For 6 crystals of two elements, we calculated minimum direct gap, effective hole mass and Debye temperature with PBE, using CP2K. The results are given in the following table. Only the mean atomic mass is not a calculated quantity here. It is fixed by the formula.

```
crystal    structure  minimum direct gap (eV)  hole mass (mₑ)  elastic Debye temperature (K)  mean atomic mass (u)
CdSe        wurtzite                     0.52             0.2                          179.7                 95.69
CdSb2         Pna2_1                     0.53             0.4                          163.1                118.64
CuBr     zinc blende                     0.37             0.4                          179.6                 71.72
ZrO2        fluorite                     3.79             0.7                          648.3                 41.07
RbI        CsCl type                     3.42             0.9                          113.8                106.18
LiCl       rock salt                     6.17             1.2                          418.0                 21.20
```

Of all entries, RbI shows the lowest Debye temperature, 113.8 K, and ZrO2 the highest, 648.3 K. When the crystals are compared pairwise, the one with the higher mean atomic mass mostly has the lower Debye temperature. Not every pair follows the rule. For CdSe the mean atomic mass is 95.69 u and for CuBr it is 71.72 u, yet the Debye temperature of CdSe (179.7 K) is higher than that of CuBr (179.6 K).